Crystals of space group P-3m1 compared by mean nearest-neighbour distance and density

In this section we look at 9 crystals of space group P-3m1, whose mean nearest-neighbour distance and density were calculated with r2SCAN in the unnamed code and are given in the table below. The mean atomic mass listed in the table follows from the formula of each crystal and does not depend on the calculations.

| crystal | mean nearest-neighbour distance (Å) | mean atomic mass (u) | density (g/cm³) |
|---|---|---|---|
| Hf2PC | 2.411 | 100.0 | 10.9 |
| Ni5CuSn6 | 2.557 | 89.1 | 8.6 |
| Zn2CdSb2 | 2.796 | 97.3 | 6.7 |
| Ti8Mo4CN3 | 2.279 | 51.3 | 6.5 |
| YGa2InO6 | 1.990 | 43.9 | 6.1 |
| BaSr2Zr3O9 | 2.244 | 48.7 | 5.6 |
| SrMgCu2P2 | 2.532 | 50.2 | 4.7 |
| CaMg2N2 | 2.212 | 23.3 | 3.0 |
| ZrSiO4 | 1.743 | 30.6 | 2.3 |

On the whole, crystals with a higher mean atomic mass also tend to have a larger mean nearest-neighbour distance, although the trend is not without exceptions. The tendency does not hold for Hf2PC and Ni5CuSn6. With a higher mean atomic mass (100.0 u against 89.1 u), Hf2PC still has a smaller mean nearest-neighbour distance (2.411 Å against 2.557 Å).